Crystals of space group P6_3/mmc: lattice parameter c, volume per atom, maximum atomic spin moment and density

The values in the table are not measured but calculated: lattice parameter c, volume per atom, maximum atomic spin moment and density for 6 crystals of space group P6_3/mmc, obtained with LDA in the unnamed code.

```
crystal,c (Å),volume per atom (Å³),max. spin moment of an atom (μB),density (g/cm³)
Mn3Ga,4.04,10.908,0.76,8.9
Mn3Sn,4.17,12.755,1.32,9.2
MnNiSi,4.95,10.662,1.77,7.4
MnNiGe,5.09,11.509,2.26,9.0
MnGaNi,4.99,11.592,2.54,8.8
MnNiSn,5.28,13.716,2.76,9.4
```

The largest maximum atomic spin moment in the table is that of MnNiSn, at 2.76 μB. At the other end stands Mn3Ga, with 0.76 μB. If we order the crystals by lattice parameter c, the maximum atomic spin moment mostly increases along the list as well. Check MnNiGe and MnGaNi for yourself. MnNiGe has the larger lattice parameter c (5.09 Å, against 4.99 Å for MnGaNi), yet its maximum atomic spin moment (2.26 μB) is smaller than that of MnGaNi (2.54 μB). The maximum atomic spin moment increases steadily down the group: MnNiSi 1.77 μB, MnNiGe 2.26 μB, MnNiSn 2.76 μB.

Measured volumes are usually slightly larger than those from LDA, so densities from LDA tend to be slightly too high.